Here are 15 crystals that contain molybdenum. For each one we give the transverse speed of sound, density, Poisson's ratio and shear modulus, calculated with MACE-MPA-0 in MACE.

| crystal | transverse speed of sound (km/s) | density (g/cm³) | Poisson's ratio | shear modulus (GPa) |
|---|---|---|---|---|
| Ca2CrMoO8 (I-4m2) | 2.719 | 3.30 | 0.342 | 24.39 |
| CoNiMoSi6 (Imm2) | 3.699 | 5.14 | 0.314 | 70.37 |
| NbMo2Si6 (C222) | 5.177 | 6.04 | 0.232 | 161.88 |
| VMoN2 (Pmm2) | 4.355 | 7.74 | 0.311 | 146.77 |
| Cr3Mo (Fm-3m) | 3.706 | 8.07 | 0.312 | 110.88 |
| ZrMo2 (cubic Laves) | 2.694 | 8.55 | 0.335 | 62.04 |
| Fe2CoMo3B3 (Amm2) | 3.668 | 8.89 | 0.318 | 119.63 |
| RuMo2N3 (Cmc2_1) | 3.799 | 9.44 | 0.324 | 136.26 |
| Nb3Mo4 (C2/m) | 3.000 | 9.46 | 0.354 | 85.11 |
| TiCo3Ru3Mo (P4mm) | 3.178 | 9.90 | 0.309 | 99.96 |
| PdMo3 (Cu3Au type) | 2.308 | 10.48 | 0.391 | 55.82 |
| NbWMo2 (P4/mmm) | 3.162 | 11.83 | 0.325 | 118.29 |
| Ta3Mo5 (Im-3m) | 2.685 | 12.80 | 0.354 | 92.26 |
| WMo (Cmme) | 3.045 | 14.65 | 0.324 | 135.85 |
| Ta4Co2WMo (P4/mmm) | 2.425 | 14.90 | 0.341 | 87.68 |

Compare the Poisson's ratio with the transverse speed of sound. On the whole, a higher Poisson's ratio comes with a lower transverse speed of sound. RuMo2N3 and TiCo3Ru3Mo break the pattern. RuMo2N3 has the higher Poisson's ratio, at 0.324 against 0.309. Its transverse speed of sound, 3.799 km/s, is higher than the 3.178 km/s of TiCo3Ru3Mo.

The highest transverse speed of sound belongs to NbMo2Si6 (5.177 km/s). The lowest transverse speed of sound belongs to PdMo3 (2.308 km/s). The Poisson's ratio of VMoN2 is 0.311, that of TiCo3Ru3Mo is 0.309. These are close. Yet the transverse speed of sound is 4.355 km/s for VMoN2 and 3.178 km/s for TiCo3Ru3Mo.